Table: volume per atom and density of states near the Fermi level of crystals of space group C2/m

Listed below are the volume per atom and density of states near the Fermi level of 12 crystals of space group C2/m, as calculated with PBEsol in VASP 6.6.1. The mean atomic mass in the table is not a calculated result. It follows directly from the formula.

```
crystal,mean atomic mass (u),volume per atom (Å³),DOS within 0.2 eV of the Fermi level (states/eV per atom)
ZnFeB8,20.8,7.877,0.26
Al2Cu3,48.9,12.627,0.20
TiAl6W,49.2,15.084,0.24
Na6ZnSb2,49.6,27.577,0.26
Zn2Ge3,69.7,17.272,0.37
ZnAuP3,71.1,17.935,0.25
LiMgAgTe2,78.9,27.741,0.26
CaLaPd4Ge4,89.5,18.764,0.55
TaAl,104.0,16.602,0.55
Ta4Ru2N3,107.6,12.521,0.60
Nb2W5,157.9,16.124,0.42
RhIr3,169.9,13.928,0.97
```

- Looking at the density of states near the Fermi level column, the values range from 0.20 states/eV per atom for Al2Cu3 up to 0.97 states/eV per atom for RhIr3.
- In most cases, the crystal with the higher density of states near the Fermi level also has the higher mean atomic mass.
- An exception: ZnFeB8 has a density of states near the Fermi level of 0.26 states/eV per atom and TiAl6W one of 0.24 states/eV per atom, so the density of states near the Fermi level of ZnFeB8 is higher. Even so, the mean atomic mass of ZnFeB8 (20.8 u) is lower than that of TiAl6W (49.2 u).
- A further case that runs against the tendency: Na6ZnSb2 has a higher density of states near the Fermi level than ZnAuP3 (0.26 states/eV per atom and 0.25 states/eV per atom), and still its mean atomic mass is lower, at 49.6 u compared with 71.1 u for ZnAuP3.